# Computed net spin moment per atom and density of states near the Fermi level for crystals of two elements

For 18 crystals of two elements I calculated net spin moment per atom and density of states near the Fermi level with LDA. The runs were done in GPAW, and the results are in the table. The structures had been relaxed with PBEsol beforehand. Mean atomic mass is fixed by composition and is listed for reference, not as a result.

```
crystal   structure  net moment per atom (μB)  mean atomic mass (u)  DOS within 0.2 eV of the Fermi level (states/eV per atom)
Ti3Fe5        Im-3m                       0.5                 52.85                                                       0.66
MnS       rock salt                       2.0                 43.50                                                       0.72
Fe7Mo         Im-3m                       1.7                 60.86                                                       0.77
MnB            Pnma                       0.8                 32.87                                                       0.78
Mn2Te3         R-3c                       0.0                 98.54                                                       0.84
MnAs      NiAs type                       1.1                 64.93                                                       0.84
Co2Pd     CdI2 type                       1.2                 74.76                                                       0.86
CoCu           C2/m                       0.7                 61.24                                                       0.87
MnNi      CsCl type                       2.1                 56.82                                                       0.89
Co3Ag         P-6m2                       1.2                 71.17                                                       0.96
Co3Cu         P-6m2                       1.1                 60.09                                                       1.00
CoCu           P2/m                       0.8                 61.24                                                       1.01
Ti3Ru5        Im-3m                       0.2                 81.12                                                       1.07
Co5Pd2         C2/m                       1.3                 72.50                                                       1.07
Fe2As        P4/nmm                       1.0                 62.20                                                       1.09
Co3Pt    Cu3Au type                       1.3                 92.97                                                       1.28
Fe2Ni     CdI2 type                       1.7                 56.79                                                       1.37
CoO       rock salt                       1.3                 37.47                                                       1.99
```

The highest density of states near the Fermi level in the table belongs to CoO (1.99 states/eV per atom), the lowest to Ti3Fe5 (0.66 states/eV per atom). Sorted by mean atomic mass, the density of states near the Fermi level values are scattered without a clear pattern.